**Table of density, formation energy and minimum direct gap for crystals that contain silicon**

The table below covers 10 crystals that contain silicon. For each one it gives the density, formation energy and minimum direct gap as I computed them with r2SCAN in the unnamed plane-wave code.

```
crystal     structure  density (g/cm³)  formation energy (eV/atom)  minimum direct gap (eV)
SiO2           P6_322             2.12                     -3.0087                     6.22
ZrSiO4          P-3m1             2.26                     -3.0236                     4.36
MgSiP2          I-42d             2.28                     -0.5270                     1.62
SiS2            I-42d             2.28                     -0.7653                     3.70
ZnSiO3           Ibam             3.37                     -2.4438                     4.18
Si4GeC5         I-4m2             3.83                     -0.2151                     1.94
Si2Sn        I4_1/amd             3.93                      0.1507                     0.24
TiSi3O8          C2/m             4.28                     -2.9256                     2.21
Si3Ge3N8          P-6             4.34                     -0.7132                     3.80
RuSi      zinc blende             5.82                      0.2645                     0.44
```

I get the highest formation energy for RuSi, 0.2645 eV/atom, and the lowest formation energy for ZrSiO4, -3.0236 eV/atom. Crystals with a larger minimum direct gap mostly have a lower formation energy, though not in every case. I'd point to Si3Ge3N8 and TiSi3O8 as one exception. The minimum direct gap is 3.80 eV for Si3Ge3N8 and 2.21 eV for TiSi3O8, while the formation energy is -0.7132 eV/atom for Si3Ge3N8 and -2.9256 eV/atom for TiSi3O8, so the formation energy of Si3Ge3N8 is higher despite its larger minimum direct gap. The 4 crystals that contain oxygen have a mean formation energy of -2.8504 eV/atom, the others one of -0.3009 eV/atom.